All of the numbers in the following table come from calculations with revPBE, run in GPAW. They give the ionisation energy and minimum direct gap of 7 films that contain nitrogen. The structures used here were not relaxed with the same method but had been relaxed beforehand with PBEsol.

| crystal | crystal structure | film | ionisation energy (eV) | minimum direct gap (eV) |
|---|---|---|---|---|
| AlN(11-20) | wurtzite | 9.4 Å | 5.718 | 3.09 |
| Ge3N4(0001) | P6_3/m | 7.7 Å | 5.810 | 0.90 |
| Si2GeN4(010) | P2_1/m | 4.4 Å | 5.781 | 0.84 |
| Sc3Al2N5(001) | – | 11 Å, Al at the surface | 5.226 | 0.30 |
| Sc3In2N5(001) | – | 11 Å, In at the surface | 3.834 | 0.37 |
| Sc2GaN3(010) | Immm | 4.5 Å | 3.857 | 1.44 |
| Al3In2N5(001) | – | 10 Å, In at the surface | 1.878 | 1.43 |

If we compare the ionisation energy with the minimum direct gap, no clear pattern appears in these data. If we sort the table by ionisation energy, Ge3N4(0001) comes out on top with 5.810 eV, and Al3In2N5(001) sits at the bottom with 1.878 eV. A similar ionisation energy does not guarantee a similar minimum direct gap, as AlN(11-20) and Si2GeN4(010) show. With 5.718 eV and 5.781 eV, their ionisation energy hardly differs, but the minimum direct gap is 3.09 eV and 0.84 eV respectively.